**Table of formation energy, shear modulus and mean nearest-neighbour distance for crystals of three elements**

This table covers 10 crystals of three elements. The formation energy, shear modulus and mean nearest-neighbour distance shown for each were calculated with PBEsol, with the unnamed code as the code.

```
crystal	formation energy (eV/atom)	shear modulus (GPa)	mean nearest-neighbour distance (Å)
GaIn6Sb7 (R3)	-0.08	21.5	2.7603
Al4SbAs3 (Pm-3m)	-0.12	19.1	2.6881
AlCuPt2 (I4/mmm)	-0.71	82.2	2.6315
Al3Ni2Rh (P4/mmm)	-0.80	89.8	2.5012
MgCdO2 (P4/nmm)	-1.84	65.9	2.1214
Zn2CdO3 (Cmc2_1)	-1.32	30.6	2.0029
MoSiC2 (R3m)	0.28	98.3	1.9235
TaSi3C4 (P3m1)	-0.07	117.9	1.9172
Si4SnC5 (P3m1)	0.05	151.0	1.9016
VSiC2 (R3m)	0.08	94.6	1.9001
```

On the whole, the mean nearest-neighbour distance goes down as the shear modulus goes up: where the shear modulus is higher, the mean nearest-neighbour distance is mostly smaller. The trend does not hold for AlCuPt2 and Zn2CdO3. The shear modulus is 82.2 GPa for AlCuPt2 and 30.6 GPa for Zn2CdO3, while the mean nearest-neighbour distance is 2.6315 Å for AlCuPt2, which is larger than the 2.0029 Å of Zn2CdO3. We see this again when comparing TaSi3C4 with VSiC2. The shear modulus is 117.9 GPa for TaSi3C4 and 94.6 GPa for VSiC2, and the mean nearest-neighbour distance is 1.9172 Å and 1.9001 Å respectively, so TaSi3C4 combines the higher shear modulus with the larger mean nearest-neighbour distance of the two. For the shear modulus, the range runs from 19.1 GPa for Al4SbAs3 up to 151.0 GPa for Si4SnC5. Among the 4 crystals that contain silicon, the mean shear modulus comes to 115.5 GPa. The other crystals reach a mean of 51.5 GPa.